Table of calculated maximum atomic spin moment, maximum shift of a host atom, gap between filled and empty levels and defect formation energy: bromine vacancies

We calculate the maximum atomic spin moment, maximum shift of a host atom, gap between filled and empty levels and defect formation energy of 7 bromine vacancies with PBEsol, using GPAW 26.7.0, and collect the values in the table below.

| crystal | crystal structure | defect | max. spin moment of an atom (μB) | max. shift of a host atom (Å) | gap between filled and empty levels (eV) | defect formation energy (eV) |
|---|---|---|---|---|---|---|
| K2BrCl | P4/mmm | Br vacancy, cell of 31 atoms | 0.01 | 0.037 | 0.200 | 4.2 |
| Cs2IBr | I4/mmm | Br vacancy, −0.8% biaxial strain in the (001) plane, cell of 31 atoms | 0.00 | 0.042 | 0.170 | 4.1 |
| BaIBr | – | Br vacancy, sheet, cell of 35 atoms | 0.02 | 0.089 | 0.885 | 4.2 |
| Cs3I2Br | Cmmm | Br vacancy, cell of 23 atoms | 0.01 | 0.101 | 0.023 | 4.1 |
| CaBr2 | P4_2/mnm | Br vacancy, cell of 23 atoms | 0.03 | 0.125 | 0.494 | 4.2 |
| LiBr | wurtzite | Br vacancy, cell of 35 atoms | 0.02 | 0.189 | 0.762 | 0.9 |
| Li2IBr | P3m1 | Br vacancy, cell of 35 atoms | 0.03 | 0.261 | 0.712 | 4.3 |

The Br vacancy in Li2IBr has the largest maximum shift of a host atom in the table, at 0.261 Å, and the Br vacancy in K2BrCl the smallest, at 0.037 Å. Where the maximum atomic spin moment is larger, the maximum shift of a host atom is mostly larger too. The Br vacancy in K2BrCl departs from this tendency: its maximum atomic spin moment is larger than that of the Br vacancy in Cs2IBr (0.01 μB against 0.00 μB), yet its maximum shift of a host atom is smaller (0.037 Å against 0.042 Å).

All defects carry no charge. Their energies assume that atoms are exchanged with the pure elements.